**Computed effective electron mass, formation energy and refractive index at 193 nm for crystals that contain oxygen**

What we had here were 10 crystals that contain oxygen, and for each of them we calculated the effective electron mass, formation energy and refractive index at 193 nm with HSE06, using VASP 6.6.1.

| crystal | electron mass (mₑ) | formation energy (eV/atom) | refractive index at 193 nm |
|---|---|---|---|
| Ba2BiSbO6 (R-3) | 0.3 | -2.097 | 1.953 |
| SrSnO3 (I4/mcm) | 0.3 | -2.310 | 2.089 |
| SrSnO3 (Imma) | 0.3 | -2.314 | 2.080 |
| Ba2TaBiO6 (C2/m) | 0.5 | -2.623 | 2.642 |
| MgSiO3 (Cmcm) | 0.4 | -2.728 | 1.845 |
| BeO (P4_2/mnm) | 0.6 | -2.891 | 1.720 |
| SiO2 (P3_221) | 0.5 | -2.972 | 1.563 |
| YAlO3 (cubic perovskite) | 0.5 | -3.399 | 2.628 |
| LaYAl2O6 (P4/mmm) | 0.5 | -3.445 | 2.566 |
| LaAlO3 (cubic perovskite) | 0.4 | -3.496 | 2.518 |

Ba2TaBiO6 stood out with the highest refractive index at 193 nm of the set, 2.642, and SiO2 with the lowest refractive index at 193 nm, 1.563. The refractive indices at 193 nm and formation energies in the table did not line up in any clear way. We grouped together the 3 crystals that contain aluminium. Their refractive index at 193 nm averaged 2.571, while the other crystals averaged 1.985.